# Calculated density and mean nearest-neighbour distance of crystals that contain selenium

This table covers 12 crystals that contain selenium. For each, it gives the density and mean nearest-neighbour distance. We calculated them with r2SCAN+D4 in the unnamed code.

| crystal | structure | density (g/cm³) | mean nearest-neighbour distance (Å) |
|---|---|---|---|
| Ag4Bi4Se7S | R3m | 8.0 | 2.8468 |
| AgBiSeS | P2/m | 7.6 | 2.8024 |
| InAgSeS | R3m | 6.6 | 2.7161 |
| CdSe | P4/nmm | 6.3 | 2.7205 |
| ZnCdSe2 | P-4m2 | 5.8 | 2.6250 |
| GaCuSe2 | I-42d | 5.6 | 2.4029 |
| MgCd5Te4Se2 | P3m1 | 5.4 | 2.7364 |
| GaInSeS | P3m1 | 4.8 | 2.4934 |
| GaSe | Pnnm | 4.8 | 2.4448 |
| Mg2Cd3Se5 | I-4m2 | 4.7 | 2.5980 |
| Mg6SeS5 | P-62m | 3.0 | 2.5828 |
| NaH3SeO5 | Cc | 2.7 | 1.3763 |

The mean nearest-neighbour distance and the density tend to rise together. A larger mean nearest-neighbour distance usually goes with a higher density. Mg2Cd3Se5 and GaCuSe2 go against this trend. Mg2Cd3Se5 has the larger mean nearest-neighbour distance of the two, 2.5980 Å against 2.4029 Å. Yet its density is lower: 4.7 g/cm³ against 5.6 g/cm³. In this table, the mean nearest-neighbour distance of Ag4Bi4Se7S is the largest, at 2.8468 Å. That of NaH3SeO5 is the smallest, at 1.3763 Å. The mean nearest-neighbour distance of ZnCdSe2 (2.6250 Å) is close to that of Mg6SeS5 (2.5828 Å). The density is not. It is 5.8 g/cm³ for ZnCdSe2 and 3.0 g/cm³ for Mg6SeS5.